Maximum zone-centre phonon frequency without LO shift and formation energy were calculated for 13 crystals that contain zinc with SevenNet-0+D3(BJ) in SevenNet 0.13.0 and are collected below. The mean atomic mass needs no calculation and is given from the formula.

```
crystal             max. phonon at Γ, no LO shift (cm⁻¹)  mean atomic mass (u)  formation energy (eV/atom)
MgZnAl4O8 (F-43m)                                    748                 23.26                       -2.91
ZnBe5O6 (Cm)                                         938                 17.20                       -2.52
SrZnNF (P4/nmm)                                      535                 46.50                       -1.64
Zn3CdO4 (Cm)                                         525                 46.57                       -1.35
ZnSnO2 (Cm)                                          536                 54.02                       -1.30
ZnSnO2 (Imma)                                        501                 54.02                       -1.23
Zn2PbO4 (spinel)                                     570                 57.42                       -1.18
ZnBe2Cd3S6 (P1)                                      527                 51.08                       -0.82
ZnBe2Cd3Se6 (P1)                                     511                 74.54                       -0.62
Zn4TeSe3 (P3m1)                                      219                 78.25                       -0.59
Mg2Zn3Cd2Te7 (R3m)                                   276                 97.34                       -0.50
ZnBeCdTe3 (P3m1)                                     431                 94.93                       -0.31
ZnCdHgTe3 (P3m1)                                     166                126.86                       -0.28
```

ZnBe5O6 has the highest maximum zone-centre phonon frequency without LO shift in the table, 938 cm⁻¹. ZnCdHgTe3 has the lowest, 166 cm⁻¹. Where the maximum zone-centre phonon frequency without LO shift is higher, the formation energy is mostly lower. Zn2PbO4 vs Zn3CdO4: the maximum zone-centre phonon frequency without LO shift of Zn2PbO4 is higher (570 cm⁻¹ vs 525 cm⁻¹), its formation energy higher (-1.18 eV/atom vs -1.35 eV/atom). Contrary to the trend. Crystals that contain tellurium: 4, mean maximum zone-centre phonon frequency without LO shift 273 cm⁻¹. All others: mean 599 cm⁻¹. Whether every crystal listed here can be synthesized is not settled by calculations of this kind, and some are known only on paper.